Calculated density and mean nearest-neighbour distance of crystals of space group R32

Below are 14 crystals of space group R32. Their density and mean nearest-neighbour distance come from PET-MAD-S 1.6 calculations run in UPET. The mean atomic mass needs no calculation of the crystal. It is fixed by the chemical formula.

```
crystal     mean atomic mass (u)  density (g/cm³)  mean nearest-neighbour distance (Å)
SrZrAl2O6                   32.9            5.341                                1.958
RbBe2BO3F2                  22.3            2.955                                1.602
HfNb5N6                     60.6            9.302                                2.210
W3PN2                      101.8           14.136                                2.194
Lu2Mg                      124.7            7.811                                3.314
GaInO3                      46.5            6.929                                2.026
CsLiNb2Se6                  79.9            5.225                                2.658
W3P2N                      104.6           13.332                                2.334
Na2NbNO6                    24.9            2.915                                1.667
TaMo2N3                     69.1           11.104                                2.196
GaInTe3                    113.5            6.221                                2.833
CsBe2BO3F2                  27.5            3.369                                1.620
LaYAl2O6                    37.8            5.963                                1.988
KBe2BO3F2                   17.1            2.420                                1.590
```

No crystal here has a mean nearest-neighbour distance above that of Lu2Mg, which is 3.314 Å, and none has one below that of KBe2BO3F2, which is 1.590 Å. On the whole, the mean nearest-neighbour distance rises with the mean atomic mass: where the mean atomic mass is higher, the mean nearest-neighbour distance tends to be larger too. This does not hold for W3PN2 against HfNb5N6. With 101.8 u its mean atomic mass is higher than the 60.6 u of HfNb5N6, but its mean nearest-neighbour distance is smaller: 2.194 Å compared with 2.210 Å. Replacing one element by the next heavier one of its group raises the mean nearest-neighbour distance each time: KBe2BO3F2 1.590 Å, RbBe2BO3F2 1.602 Å, CsBe2BO3F2 1.620 Å.